### Calculated electron affinity and ionisation energy for sheets that contain antimony

The table below lists the electron affinity and ionisation energy of 17 sheets that contain antimony, calculated with PBE in VASP.

```json
[
  {"crystal": "SbN", "electron affinity (eV)": 3.074, "ionisation energy (eV)": 4.86},
  {"crystal": "Sb2Te2O", "electron affinity (eV)": 3.722, "ionisation energy (eV)": 4.62},
  {"crystal": "GeSn2Sb6Te12", "electron affinity (eV)": 4.288, "ionisation energy (eV)": 4.93},
  {"crystal": "GeBiSbTe3Se", "electron affinity (eV)": 4.329, "ionisation energy (eV)": 5.08},
  {"crystal": "ScSb3Te6", "electron affinity (eV)": 4.417, "ionisation energy (eV)": 5.18},
  {"crystal": "GaSbTe2Se", "electron affinity (eV)": 4.422, "ionisation energy (eV)": 5.02},
  {"crystal": "BiSbTe3", "electron affinity (eV)": 4.479, "ionisation energy (eV)": 5.19},
  {"crystal": "GaGeSbSe4", "electron affinity (eV)": 4.758, "ionisation energy (eV)": 5.11},
  {"crystal": "LiSbSe2", "electron affinity (eV)": 4.771, "ionisation energy (eV)": 4.87},
  {"crystal": "NiSbS3", "electron affinity (eV)": 4.775, "ionisation energy (eV)": 4.91},
  {"crystal": "BiSb3Te2Se2S2", "electron affinity (eV)": 4.816, "ionisation energy (eV)": 5.77},
  {"crystal": "MgSbSe3", "electron affinity (eV)": 4.889, "ionisation energy (eV)": 6.01},
  {"crystal": "InGeSbSe4", "electron affinity (eV)": 4.894, "ionisation energy (eV)": 5.39},
  {"crystal": "InSbTeSe2", "electron affinity (eV)": 4.993, "ionisation energy (eV)": 5.22},
  {"crystal": "BiSb3Se6", "electron affinity (eV)": 5.011, "ionisation energy (eV)": 5.59},
  {"crystal": "Bi2Sb2Se3S3", "electron affinity (eV)": 5.203, "ionisation energy (eV)": 5.77},
  {"crystal": "BiSb5S9", "electron affinity (eV)": 5.218, "ionisation energy (eV)": 5.87}
]
```

Crystals with a larger electron affinity mostly have a higher ionisation energy as well. Compare NiSbS3 and ScSb3Te6: the electron affinity is larger for NiSbS3 (4.775 eV, against 4.417 eV), but the ionisation energy is lower (4.91 eV, against 5.18 eV). MgSbSe3 has the highest ionisation energy in the table, 6.01 eV, and Sb2Te2O the lowest, 4.62 eV.